# The density of states near the Fermi level, substitution energy and change in volume per atom of antimony-doped crystals that contain sulfur from calculation

The table lists the density of states near the Fermi level, substitution energy and change in volume per atom of 6 antimony-doped crystals that contain sulfur, calculated with r2SCAN in the unnamed plane-wave code.

| crystal | crystal structure | defect | DOS within 0.4 eV of the Fermi level (states/eV per atom) | substitution energy (eV) | change in volume (%) |
|---|---|---|---|---|---|
| Nb3S4 | P6_3/m | Sb-doped, cell of 28 atoms | 0.28 | 4.29 | 4.634 |
| Re3MoTe4S4 | R3m | Sb-doped, cell of 48 atoms | 0.27 | 2.92 | 3.048 |
| Cu2PS4 | I-42m | Sb-doped, cell of 56 atoms | 0.69 | 1.05 | 0.622 |
| Cu2GeSe2S | Imm2 | Sb-doped, cell of 30 atoms | 0.29 | 0.31 | 1.651 |
| Cu2GeS3 | Imm2 | Sb-doped, cell of 30 atoms | 0.20 | 2.07 | 2.852 |
| CuPtAsS2 | Cmc2_1 | Sb-doped, cell of 30 atoms | 0.21 | 2.21 | 3.543 |

Among these crystals, the change in volume per atom is largest for Sb-doped Nb3S4 (4.634 %) and smallest for Sb-doped Cu2PS4 (0.622 %). Ordered by substitution energy, the crystals fall roughly into the same order of change in volume per atom. Compared with Sb-doped CuPtAsS2, Sb-doped Re3MoTe4S4 has a higher substitution energy (2.92 eV against 2.21 eV) but a smaller change in volume per atom (3.048 % against 3.543 %), contrary to the trend.